Calculated maximum atomic spin moment and gap between filled and empty levels of point defects in crystals that contain oxygen

We begin with a table of 14 point defects in crystals that contain oxygen and their maximum atomic spin moment and gap between filled and empty levels. The values come from calculations with vdW-DF-cx, carried out in SIESTA. These calculations start from structures that had been relaxed with r2SCAN, not with the method used for the values themselves.

| crystal | crystal structure | defect | max. spin moment of an atom (μB) | gap between filled and empty levels (eV) |
|---|---|---|---|---|
| ZnSiO3 | R-3 | Fe-doped, cell of 40 atoms | 1.68 | 0.10 |
| SnO2 | I4_1/amd | P-doped, cell of 30 atoms | 0.79 | 0.36 |
| SiGe3O8 | Cmmm | N-doped, cell of 24 atoms | 0.79 | 0.72 |
| GeO2 | P4_2/mnm | N-doped, cell of 24 atoms | 0.71 | 0.62 |
| Ta2O5 | C2/c | 5% N | 0.63 | 0.07 |
| YScSi2O7 | C2 | Ga-doped, cell of 33 atoms | 0.51 | 0.05 |
| CuPbAsO4 | P-1 | O interstitial, cell of 29 atoms | 0.50 | 0.17 |
| SrTiO3 | cubic perovskite | Ti vacancy, cell of 34 atoms | 0.40 | 0.00 |
| MgZnO2 | P3m1 | Zn vacancy (site 3 of 3), cell of 47 atoms | 0.26 | 0.00 |
| CaH2CClO3 | C2/m | Sc-doped, cell of 32 atoms | 0.21 | 0.30 |
| In2O3 | R-3c | 3.57% Li | 0.18 | 0.00 |
| MgO2 | Pa-3 | 3.12% B | 0.14 | 0.00 |
| Ba2LaNbO6 | I4/m | Ba-on-La antisite, cell of 40 atoms | 0.13 | 0.00 |
| Y2O3 | Ia-3 | Ba-doped, cell of 40 atoms | 0.07 | 0.00 |

There is a tendency in the table for the gap between filled and empty levels to be larger where the maximum atomic spin moment is larger. The tendency is not without exceptions. Compare Ga-doped YScSi2O7 with Sc-doped CaH2CClO3: the maximum atomic spin moment of Ga-doped YScSi2O7, 0.51 μB, is larger than the 0.21 μB of Sc-doped CaH2CClO3, and yet the gap between filled and empty levels of Ga-doped YScSi2O7, 0.05 eV, is smaller than that of Sc-doped CaH2CClO3, 0.30 eV.